Crystals that contain zirconium: minimum optical phonon frequency, maximum zone-centre phonon frequency without LO shift and band gap

For 12 crystals that contain zirconium, the minimum optical phonon frequency, maximum zone-centre phonon frequency without LO shift and band gap were calculated with PBEsol using VASP. The results are collected in the following table. Mean atomic masses are also listed. They follow from the formula of each crystal rather than from the calculations.

| crystal | structure | mean atomic mass (u) | min. optical phonon at Γ (cm⁻¹) | max. phonon at Γ, no LO shift (cm⁻¹) | band gap (eV) |
|---|---|---|---|---|---|
| Li8ZrO6 | R-3 | 16 | 194.2 | 667.5 | 4.96 |
| ZrHfO4 | Pban | 56 | 94.3 | 711.4 | 4.19 |
| BaZrAl2O6 | P2_1/c | 38 | -62.5 | 961.4 | 3.98 |
| Mg2ZrTiO6 | Fm-3m | 28 | -307.6 | 923.5 | 1.13 |
| SrZrC4 | C2/m | 38 | 106.4 | 1618.7 | 0.00 |
| LuZrHf2 | Pmm2 | 156 | 69.3 | 154.8 | 0.00 |
| ZrPt2Si2 | I4/mmm | 108 | -58.5 | 547.8 | 0.00 |
| ZrAlNi2 | Heusler | 59 | 99.5 | 289.1 | 0.00 |
| Zr2PC | P4/mmm | 56 | 123.0 | 452.1 | 0.00 |
| ZrNbO4 | P-4m2 | 41 | 69.5 | 642.3 | 0.00 |
| ZrIr2MoSi2 | Pmc2_1 | 105 | 88.6 | 452.9 | 0.00 |
| ZrHf3N4 | P-6m2 | 85 | 95.1 | 665.5 | 0.00 |

Crystals with a higher maximum zone-centre phonon frequency without LO shift tend to have a lower mean atomic mass, although the relation is not strict. The trend does not hold for all pairs. The maximum zone-centre phonon frequency without LO shift of ZrPt2Si2 is higher than that of ZrAlNi2 (547.8 cm⁻¹ against 289.1 cm⁻¹), but its mean atomic mass is higher (108 u against 59 u). Among the entries, SrZrC4 has the highest maximum zone-centre phonon frequency without LO shift, at 1618.7 cm⁻¹, and LuZrHf2 has the lowest maximum zone-centre phonon frequency without LO shift, at 154.8 cm⁻¹.

The band gaps reported here are from PBEsol, which usually gives smaller values than measurement. The phonon frequencies are listed in the table, where imaginary values are reported as negative numbers. Any such value implies that the structure is unstable in this configuration.